Computed maximum atomic spin moment and mean nearest-neighbour distance for crystals of space group I4/mmm that contain iron

Calculations with r2SCAN in VASP give the maximum atomic spin moment and mean nearest-neighbour distance of 13 crystals of space group I4/mmm that contain iron, collected in the table.

```
crystal,max. spin moment of an atom (μB),mean nearest-neighbour distance (Å)
ThFe2,2.48,2.6448
TiGa5Fe2,2.60,2.6300
AlFe2Mo,2.18,2.5617
Al3Fe4,2.60,2.5024
Fe2Ni,2.85,2.4949
Fe12CoNiPt2,3.01,2.4941
Fe4Ni4Ir,3.03,2.4855
FeNi3,3.13,2.4716
Fe5Ni4,2.90,2.4700
Fe,2.51,2.4167
Ba2FeF6,3.69,2.2708
Ba2GaFeO4F2,4.07,2.1588
FeO,3.65,2.0964
```

At the extremes of mean nearest-neighbour distance lie ThFe2, with 2.6448 Å, and FeO, with 2.0964 Å. In most cases, the mean nearest-neighbour distance is smaller where the maximum atomic spin moment is larger. Compared with Fe, Fe12CoNiPt2 has a larger maximum atomic spin moment, 3.01 μB against 2.51 μB, and nevertheless a larger mean nearest-neighbour distance, 2.4941 Å against 2.4167 Å.